## Calculated outward shift of the neighbours and defect formation energy of gallium vacancies

For 8 gallium vacancies, the table gives the outward shift of the neighbours and defect formation energy as calculated with SevenNet-l3i5. The calculations were run in SevenNet.

```
crystal,crystal structure,defect,mean outward shift of neighbours (Å),defect formation energy (eV)
Ga2SeS,–,"Ga vacancy (next to 1 Ga and 3 S), sheet, cell of 35 atoms",-0.61,2.044
Ga3SbAs2,Cm,"Ga vacancy (site 1 of 6), cell of 35 atoms",-0.20,1.861
GaP,I-4m2,"Ga vacancy, +1.2% biaxial strain in the (001) plane, cell of 31 atoms",-0.13,2.269
GaCuO2,P6_3/mmc,"Ga vacancy, cell of 31 atoms",0.11,6.213
MgGaInO4,R3m,"Ga vacancy, cell of 27 atoms",0.17,8.229
Ga3InO6,R3,"Ga vacancy (site 2 of 3), cell of 39 atoms",0.17,8.444
GaIn2N3,Imm2,"Ga vacancy, cell of 29 atoms",0.26,7.188
LuGaO3,Cm,"Ga vacancy (4-fold site), cell of 29 atoms",0.29,7.822
```

Looking at the defect formation energy column, the Ga vacancy in Ga3InO6 comes out on top with 8.444 eV and the Ga vacancy in Ga3SbAs2 at the bottom with 1.861 eV. In this table, a larger outward shift of the neighbours mostly goes along with a higher defect formation energy.

One exception is the Ga vacancy in LuGaO3 compared with the Ga vacancy in Ga3InO6: its outward shift of the neighbours is larger, 0.29 Å against 0.17 Å, but its defect formation energy of 7.822 eV is lower than the 8.444 eV of the Ga vacancy in Ga3InO6. Among the crystals, 4 contain oxygen. Their mean defect formation energy is 7.677 eV, compared with 3.341 eV for the remaining ones.